# Computed formation energy, mean nearest-neighbour distance and minimum direct gap across crystals of two elements

We report the formation energy, mean nearest-neighbour distance and minimum direct gap of 18 crystals of two elements. The values were obtained from r2SCAN+D4 calculations in VASP.

```
crystal    structure  formation energy (eV/atom)  mean nearest-neighbour distance (Å)  minimum direct gap (eV)
SiO2          P3_121                     -3.0870                               1.6114                     6.93
LuN        rock salt                     -2.3045                               2.3561                     1.19
LiCl          I4/mmm                     -2.0543                               2.4485                     6.65
NaI        rock salt                     -1.6579                               3.2027                     4.53
MgTe        wurtzite                     -1.0599                               2.7861                     3.21
SiO2        I4_1/amd                     -2.9031                               1.7580                     8.05
BiS2            C2/m                     -0.4265                               2.4341                     1.58
CdS         wurtzite                     -0.8296                               2.5371                     1.65
SiO2          P3_221                     -3.0870                               1.6114                     6.93
Si3N4         P6_3/m                     -1.3919                               1.7282                     5.22
Si3N4          Fd-3m                     -1.2475                               1.7984                     4.08
TeI2          rutile                     -0.2184                               2.9869                     1.03
Tl2O            R-3m                     -0.7062                               2.5357                     0.93
SiO2        P4_12_12                     -3.0726                               1.6124                     6.43
InSe             R3m                     -0.6690                               2.6469                     0.84
P2O3           Fd-3m                     -1.6584                               1.6511                     4.61
CdS      zinc blende                     -0.8273                               2.5381                     1.56
KN3             R-3m                     -0.2386                               1.5928                     4.97
```

Averaged over the 6 crystals that contain silicon, the formation energy is -2.4649 eV/atom, against -1.0542 eV/atom for the rest. A larger minimum direct gap generally goes with a lower formation energy, although not in every case. The tendency does not hold for KN3 and LuN. Although KN3 has a larger minimum direct gap, 4.97 eV compared with 1.19 eV, its formation energy of -0.2386 eV/atom is higher than the -2.3045 eV/atom of LuN.